Mean nearest-neighbour distance, elastic constant C11 and elastic constant C12 of crystals of space group P3m1

The table lists the mean nearest-neighbour distance, elastic constant C11 and elastic constant C12 of 12 crystals of space group P3m1, calculated with PET-OMat-S in UPET.

```
crystal      mean nearest-neighbour distance (Å)  C11 (GPa)  C12 (GPa)
GeSnPb2                                    2.807      34.95      20.28
Mg3Hg3Te5Se                                2.802      54.51      29.71
MgHg5S6                                    2.564      71.54      40.77
Al2BSbAs2                                  2.384      95.46      41.85
AlGa4InAs6                                 2.507     104.68      38.51
CoCuPdSn                                   2.466     113.65     103.79
AlCoAg2                                    2.590     152.61      88.83
TiAlCo                                     2.509     164.02      49.09
Al4Ni3Cu2Pt                                2.412     200.63     123.41
Co10NiPd                                   2.459     297.42     113.42
Co5Ni2Pt3                                  2.504     371.95     160.19
NiCuIr                                     2.540     392.83     155.98
```

- Of all entries, Co5Ni2Pt3 has the highest elastic constant C12, at 160.19 GPa, and GeSnPb2 the lowest elastic constant C12, at 20.28 GPa.
- When we move to crystals whose elastic constant C12 is higher, the elastic constant C11 mostly becomes higher too.
- The tendency does not hold for CoCuPdSn and TiAlCo. Although CoCuPdSn has a higher elastic constant C12 (103.79 GPa against 49.09 GPa), its elastic constant C11 is lower than that of TiAlCo (113.65 GPa against 164.02 GPa).
- The 4 crystals that contain nickel have a mean elastic constant C12 of 138.25 GPa, the others a mean of 51.60 GPa.